### Change in volume per atom and distance to the site's neighbours of point defects in crystals that contain yttrium

The change in volume per atom and distance to the site's neighbours reported here for 9 point defects in crystals that contain yttrium are calculated values. I obtained them with PBE, as implemented in the unnamed code, and list them in the table.

| crystal | crystal structure | defect | change in volume (%) | mean distance to neighbours (Å) |
|---|---|---|---|---|
| YAl2 | cubic Laves | La-doped, cell of 24 atoms | 1.4 | 3.344 |
| YTaO4 | P2_1 | H-doped, cell of 24 atoms | 0.2 | 2.124 |
| YScCo4B4 | P4/mmm | La-doped, cell of 40 atoms | 1.7 | 2.983 |
| YSc2In2N5 | Immm | 10% Si | 8.2 | 2.609 |
| YNbBe2SiGe | P3m1 | 25% Sb | 2.9 | 2.335 |
| LuYSe2F2 | R-3m | Ca-doped, cell of 24 atoms | 0.8 | 2.899 |
| EuY2Se4 | I-42d | Sr-doped, cell of 28 atoms | 1.6 | 3.155 |
| Y3ScCu4 | Im-3m | Ca-doped, cell of 32 atoms | 1.5 | 3.157 |
| Y2AlSi2 | Immm | 10% Ga | 0.7 | 2.573 |

The change in volume per atom and the distance to the site's neighbours show no consistent relation across these crystals. The mean change in volume per atom is 3.8 % among the 3 crystals that contain scandium and 1.3 % among those that do not. The calculated change in volume per atom is smallest for H-doped YTaO4, with 0.2 %, and largest for YSc2In2N5 with 10% Si, with 8.2 %.